Results for crystals of the CsCl type that contain zinc: elastic constant C12 and density

For 11 crystals of the CsCl type that contain zinc, the elastic constant C12 and density were calculated with PBEsol using GPAW, and the table gives the results.

\begin{tabular}{lrr}
\hline
crystal & C12 (GPa) & density (g/cm³) \\
\hline
ZnIr & 208 & 15.97 \\
ZnNi & 178 & 8.97 \\
ZnCo & 171 & 9.06 \\
ZnRh & 166 & 10.56 \\
MnZn & 136 & 7.88 \\
ZnCu & 132 & 8.66 \\
HfZn & 112 & 11.71 \\
ZrZn & 101 & 7.30 \\
YZn & 52 & 5.88 \\
LaZn & 43 & 6.75 \\
NaZn & 22 & 3.31 \\
\hline
\end{tabular}

Of all entries, ZnIr reaches the highest density (15.97 g/cm³) and NaZn the lowest (3.31 g/cm³). Where the density is higher, the elastic constant C12 is usually higher too. The tendency fails for HfZn and ZnNi. Although HfZn has the higher density, 11.71 g/cm³ against 8.97 g/cm³, its elastic constant C12 of 112 GPa is lower than the 178 GPa of ZnNi. The density increases step by step along ZnCo 9.06 g/cm³, ZnRh 10.56 g/cm³, ZnIr 15.97 g/cm³, where only one element changes down a group.